Computed values of the gap between filled and empty levels, change in volume per atom and distance to the site's neighbours are given for 10 hafnium-doped crystals that contain oxygen. We used PBEsol within the unnamed code.

| crystal | crystal structure | defect | gap between filled and empty levels (eV) | change in volume (%) | mean distance to neighbours (Å) |
|---|---|---|---|---|---|
| BaSrZrTiO6 | P4_2/m | Hf-doped, cell of 40 atoms | 2.5 | -0.169 | 2.0717 |
| ZrTiO4 | P2/c | Hf-doped, cell of 36 atoms | 2.8 | -0.163 | 2.0655 |
| ZrSiO4 | I4_1/amd | Hf-doped, cell of 48 atoms | 4.7 | -0.151 | 2.1866 |
| SrZrTeO6 | P312 | Hf-doped, cell of 54 atoms | 2.7 | -0.098 | 2.0860 |
| LiLa2FeO6 | R-3 | Hf-doped, cell of 40 atoms | 0.0 | 0.258 | 2.4314 |
| K3TaO8 | I-42m | Hf-doped, cell of 48 atoms | 0.0 | 0.910 | 2.1087 |
| WO3 | P4/nmm | Hf-doped, cell of 32 atoms | 0.0 | 2.463 | 2.0204 |
| YVO4 | I4_1/a | Hf-doped, cell of 24 atoms | 0.0 | 2.674 | 1.9631 |
| Na3VO4 | I-42m | Hf-doped, +2.4% biaxial strain in the (001) plane, cell of 32 atoms | 0.0 | 2.844 | 1.9454 |
| LaVO4 | P2_1/c | Hf-doped, cell of 24 atoms | 0.1 | 3.411 | 1.9673 |

A larger change in volume per atom usually goes with a smaller gap between filled and empty levels in this set. Hf-doped LaVO4 and Hf-doped LiLa2FeO6 run against this trend. Hf-doped LaVO4 has the larger change in volume per atom (3.411 % against 0.258 %). Yet its gap between filled and empty levels is larger (0.1 eV against 0.0 eV). Hf-doped ZrSiO4 and Hf-doped BaSrZrTiO6 form one more exception. The larger change in volume per atom belongs to Hf-doped ZrSiO4 (-0.151 %, compared with -0.169 % for Hf-doped BaSrZrTiO6). The gap between filled and empty levels of Hf-doped ZrSiO4, at 4.7 eV, is larger than the 2.5 eV found for Hf-doped BaSrZrTiO6. The mean gap between filled and empty levels is 3.2 eV over the 4 crystals that contain zirconium. It is 0.0 eV over the remaining crystals.